The mean nearest-neighbour distances were calculated for 7 crystals that contain silicon. The method is LDA. The program is VASP. The mean atomic mass comes from the formula, not from the calculations. Not every crystal in this list may be possible to make. The calculations do not decide this. Some exist only on paper.

| crystal | mean nearest-neighbour distance (Å) | mean atomic mass (u) |
|---|---|---|
| Si5SnPbC5 (P3m1) | 1.99 | 44 |
| Si3GeSn4 (Pmm2) | 2.55 | 79 |
| Hf2Si3Ge (C2) | 2.63 | 86 |
| SiGe2 (I4/mmm) | 2.70 | 58 |
| Ti3Co3Si2Ge (P-62m) | 2.38 | 50 |
| Sr3LaSi8 (C222) | 2.58 | 52 |
| ZrHfSiGe (Pmm2) | 2.69 | 93 |

- The largest value of the mean nearest-neighbour distance is 2.70 Å, for SiGe2. The smallest is 1.99 Å, for Si5SnPbC5.
- The mean nearest-neighbour distance and the mean atomic mass tend to rise together. A larger mean nearest-neighbour distance mostly goes with a higher mean atomic mass.
- The tendency does not hold for SiGe2 and Hf2Si3Ge. The mean nearest-neighbour distance of SiGe2 is larger (2.70 Å, against 2.63 Å for Hf2Si3Ge). Its mean atomic mass is lower (58 u, against 86 u).